### Crystals of space group Imm2 that contain oxygen: Young's modulus and formation energy

Calculations with PBEsol in the unnamed plane-wave code were carried out for 15 crystals of space group Imm2 that contain oxygen. The table gives the resulting Young's modulus and formation energy.

```
crystal,Young's modulus (GPa),formation energy (eV/atom)
CsRbO2,15,-1.0779
CsRb5O6,26,-1.0651
BaSrCa2Sb2O,61,-1.6369
NaLi3Cu4O4,76,-1.0996
TiWO4,87,-2.3492
MgZn4S3O2,91,-1.1876
MgZn4O5,111,-1.6987
Mg2Zn2SiSnO8,165,-2.1269
TiZn2Ni2SiO8,178,-1.8286
SrHf2PbO6,208,-2.9970
MgZnAl2Ga2O8,231,-2.4480
ZnSiO3,243,-2.1713
SiGeSn2O8,253,-1.9136
Ta2NbWO8,272,-2.4625
SiGe2SnO8,324,-1.9396
```

- The formation energy ranges from -2.9970 eV/atom for SrHf2PbO6 to -1.0651 eV/atom for CsRb5O6.
- Crystals with a higher Young's modulus tend to have a lower formation energy.
- SiGe2SnO8 and SrHf2PbO6 run against this tendency. SiGe2SnO8 has the higher Young's modulus of the two (324 GPa against 208 GPa), yet its formation energy is higher (-1.9396 eV/atom against -2.9970 eV/atom).
- The comparison of TiZn2Ni2SiO8 with TiWO4 gives one more exception. TiZn2Ni2SiO8 has the higher Young's modulus (178 GPa, against 87 GPa for TiWO4), while its formation energy of -1.8286 eV/atom is nonetheless higher than the -2.3492 eV/atom found for TiWO4.